## The elastic constant C44, volume per atom, Young's modulus and density of states near the Fermi level of crystals of four elements from calculation

The table lists the elastic constant C44, volume per atom, Young's modulus and density of states near the Fermi level of 6 crystals of four elements, calculated with PBEsol in VASP.

```
crystal,C44 (GPa),volume per atom (Å³),Young's modulus (GPa),DOS within 0.2 eV of the Fermi level (states/eV per atom)
TiV2CN2 (P-6m2),170.3,8.971,488.9,0.733
SrPdPtAs2 (P4/nmm),36.1,19.538,91.0,0.559
BaNaTi2O6 (P4/mmm),88.9,12.046,248.3,0.504
Al3CoNiPt (P4mm),116.8,12.432,198.6,0.476
TiAlNiRu (P4mm),89.6,13.123,250.2,0.380
TiInFeCo (F-43m),100.4,13.299,243.1,0.313
```

The Young's modulus tended to fall as the volume per atom rose. Against this tendency, the volume per atom of TiAlNiRu (13.123 Å³) exceeded that of BaNaTi2O6 (12.046 Å³), while the Young's modulus of TiAlNiRu, at 250.2 GPa, was higher than that of BaNaTi2O6, at 248.3 GPa. Among these crystals, the Young's modulus was highest for TiV2CN2, with 488.9 GPa, and lowest for SrPdPtAs2, with 91.0 GPa. The calculations did not show that all of the crystals can be prepared. Some of them exist only on paper.